### A table of films with (001) faces with their electron affinity and band gap

We calculated the electron affinity and band gap of 17 films with (001) faces with r2SCAN in VASP, and the table collects the results. The structures used here had first been relaxed with PBEsol.

```
crystal	crystal structure	film	electron affinity (eV)	band gap (eV)
CsI(001)	rock salt	3.8 Å	0.956	4.61
ZrGeO4(001)	–	10 Å, O at the surface	3.368	4.49
MgO(001)	rock salt	4.2 Å	1.505	4.01
Rb2CaH4(001)	–	15 Å, H at the surface	0.538	3.69
CaO(001)	rock salt	7.2 Å	0.886	3.34
CsAgCl2(001)	–	11 Å, Ag at the surface	2.260	3.34
SrS(001)	rock salt	12.0 Å	1.863	2.88
Mg2ZnO3(001)	I4/mmm	19.0 Å	1.810	2.82
ZrTiO4(001)	P2/c	12.7 Å	3.699	2.64
HfTiO4(001)	P2/c	10.1 Å	3.634	2.63
MnWO4(001)	P2/c	5.0 Å	3.709	2.51
Si3Ge2(001)	C2/m	5.3 Å, H-capped	2.956	2.47
In2O3(001)	C2/c	5.3 Å	5.013	1.99
LiInO2(001)	I4_1/amd	9.3 Å	3.745	1.61
Si(001)	C2/m	17.3 Å, H-capped	4.050	0.96
Ir2SbAsS2(001)	P2_1	17.7 Å	4.512	0.61
ScN(001)	rock salt	18.0 Å	3.479	0.22
```

Comparing any two crystals, the one with the larger band gap usually has the smaller electron affinity. ZrGeO4(001) and Mg2ZnO3(001) go against this tendency: ZrGeO4(001) has the larger band gap (4.49 eV against 2.82 eV), yet its electron affinity, 3.368 eV, is larger than that of Mg2ZnO3(001), 1.810 eV.

In2O3(001) and ScN(001) also do not follow the rule. Judged by band gap, In2O3(001) ranks above ScN(001) (1.99 eV against 0.22 eV), whereas its electron affinity is larger than that of ScN(001), at 5.013 eV compared with 3.479 eV. Among these crystals, Rb2CaH4(001) has the smallest electron affinity, 0.538 eV, while that of In2O3(001) is largest, 5.013 eV.